The table below lists the outward shift of the neighbours and maximum shift of a host atom of 11 point defects in crystals that contain lanthanum. All values were calculated with r2SCAN in the unnamed plane-wave code.

```
crystal    crystal structure                                            defect  mean outward shift of neighbours (Å)  max. shift of a host atom (Å)
KLaZnH6                 P3m1                      La vacancy, cell of 53 atoms                                 0.277                           0.31
La2Al2I             P6_3/mmc               La-on-Al antisite, cell of 30 atoms                                -0.117                           0.47
Ca3La3Pb2               R-3m               Ca-on-La antisite, cell of 32 atoms                                 0.012                           0.10
Ba2LaNbO6               C2/m         O vacancy (4-fold site), cell of 39 atoms                                 0.078                           0.23
LiLaIn6               P4/mmm               La-on-Li antisite, cell of 32 atoms                                 0.110                           0.13
LaAs               rock salt                      La vacancy, cell of 31 atoms                                 0.111                           0.11
LiLa2FeO6                R-3               Fe-on-Li antisite, cell of 40 atoms                                -0.157                           0.23
LaYTa2O8                  C2  Y-on-Ta antisite (site 1 of 2), cell of 24 atoms                                 0.270                           0.34
LaSbTe                P4/nmm                      Sb vacancy, cell of 23 atoms                                -0.003                           0.05
La2SbTe3              P4/nmm        Te vacancy (site 3 of 3), cell of 23 atoms                                 0.064                           0.20
LaFeSi                P4/nmm                      Si vacancy, cell of 23 atoms                                -0.004                           0.13
```

The maximum shift of a host atom and the outward shift of the neighbours show no clear relation in this table. No crystal here exceeds the La vacancy in KLaZnH6 in outward shift of the neighbours, which reaches 0.277 Å, and none falls below the Fe-on-Li antisite in LiLa2FeO6, which comes to -0.157 Å.